Shown below are 6 crystals of two elements with their volume per atom and band gap. All values were calculated with PBE+SOC using the unnamed code.

| crystal | volume per atom (Å³) | band gap (eV) |
|---|---|---|
| CuI (zinc blende) | 28.1 | 0.9 |
| CdS (wurtzite) | 26.0 | 1.1 |
| InAs (rock salt) | 23.8 | 0.0 |
| TiAu (Pmma) | 16.9 | 0.0 |
| ZrB2 (P6/mmm) | 10.3 | 0.0 |
| HfB2 (P6/mmm) | 9.9 | 0.0 |

The volume per atom generally follows the band gap. A larger band gap usually comes with a larger volume per atom, though not in every case. CdS and CuI go against this tendency. The band gap of CdS is larger (1.1 eV against 0.9 eV), while its volume per atom is smaller: 26.0 Å³ against 28.1 Å³. Among these crystals, the volume per atom is largest for CuI and smallest for HfB2, at 28.1 Å³ and 9.9 Å³ respectively.